Computed band gap and mean nearest-neighbour distance of sheets that contain tungsten

Below are band gap and mean nearest-neighbour distance of 11 sheets that contain tungsten, calculated with PW91 using GPAW 26.7.0.

```
crystal  band gap (eV)  mean nearest-neighbour distance (Å)
NbWSe4           0.000                               2.5791
VWSe4            0.000                               2.5206
TaWSe4           0.000                               2.5809
W3MoTe8          1.052                               2.7344
W2Te3S           1.134                               2.5772
W3MoO8           1.190                               2.0411
WMoSe3S          1.456                               2.4815
W3MoSe8          1.473                               2.5458
W2Se3S           1.582                               2.4827
W3MoS8           1.726                               2.4176
WS2              1.796                               2.4203
```

TaWSe4 and W2Te3S have nearly the same mean nearest-neighbour distance, 2.5809 Å and 2.5772 Å, but clearly different band gaps, 0.000 eV and 1.134 eV. Crystals with a larger mean nearest-neighbour distance mostly have a smaller band gap. W2Se3S and W3MoO8 go against this: W2Se3S has the larger mean nearest-neighbour distance of the two (2.4827 Å against 2.0411 Å), yet its band gap is larger, 1.582 eV against 1.190 eV. A mean band gap of 1.539 eV holds for the 5 crystals that contain sulfur, against 0.619 eV for the rest.